## Calculated effective hole mass, effective electron mass and density of crystals of three elements

This table contains 12 crystals of three elements together with their effective hole mass, effective electron mass and density. None of the values were taken from elsewhere, since I calculated all of them with PBEsol in Quantum ESPRESSO 7.5.

| crystal | hole mass (mₑ) | electron mass (mₑ) | density (g/cm³) |
|---|---|---|---|
| Sr2PbO4 (Pbam) | 2.4 | 0.366 | 6.852 |
| Ba2Hf7Se16 (R-3) | 1.0 | 0.942 | 7.288 |
| Cu2SiO3 (Cmc2_1) | 1.7 | 0.724 | 4.809 |
| In6AsP5 (P-4m2) | 0.1 | 0.031 | 4.929 |
| AlGaSe3 (Cm) | 0.7 | 0.171 | 5.037 |
| MnSO4 (Cmcm) | 1.2 | 1.705 | 3.470 |
| Y2Se2S (P-6m2) | 0.3 | 0.842 | 4.224 |
| K4CdAs2 (R-3m) | 1.9 | 0.231 | 2.675 |
| AlGaSe3 (Pmn2_1) | 0.9 | 0.173 | 4.285 |
| Zn7Se2S5 (I-4m2) | 0.3 | 0.145 | 4.590 |
| TiSi3O8 (Immm) | 1.4 | 1.470 | 4.237 |
| Mg6TeS5 (P3m1) | 0.4 | 0.243 | 2.491 |

Of all the crystals in the table, Ba2Hf7Se16 has the highest density (7.288 g/cm³) and Mg6TeS5 the lowest (2.491 g/cm³). I also checked whether the density depends on the effective electron mass, but the values in the table show no clear link. Averaged over the 4 crystals that contain sulfur, the density is 3.694 g/cm³. For the remaining crystals the average is 5.014 g/cm³.